## Minimum direct gaps of crystals that contain cadmium

Calculations with LDA (VWN) in FLEUR were carried out for 9 crystals that contain cadmium, and the resulting minimum direct gaps are collected in the table. Geometries were taken from a previous relaxation with r2SCAN. The mean atomic mass in the table is not a result of the calculations but follows directly from the formula.

```
crystal,minimum direct gap (eV),mean atomic mass (u)
Cd2HgS3 (I-4m2),0.261,86.93
CdTe (wurtzite),0.430,120.00
CdSe (P4_2/mnm),0.455,95.69
AlInCdTe4 (I-4),1.185,109.23
CdPbSe2 (P3m1),1.356,119.39
Cd2SiO4 (I4/mmm),1.966,45.27
CdCl2 (rutile),2.106,61.10
CdTiO3 (R-3),2.989,41.65
HfCdO3 (R-3),3.005,67.78
```

Where a crystal has a larger minimum direct gap than another, its mean atomic mass is in most cases lower. An exception is found for CdPbSe2 and Cd2HgS3: CdPbSe2 has the larger minimum direct gap of the two (1.356 eV against 0.261 eV), yet its mean atomic mass is higher (119.39 u against 86.93 u). Likewise, for HfCdO3 and Cd2SiO4 the minimum direct gap is larger for HfCdO3 (3.005 eV against 1.966 eV), while the mean atomic mass of HfCdO3 is higher (67.78 u against 45.27 u).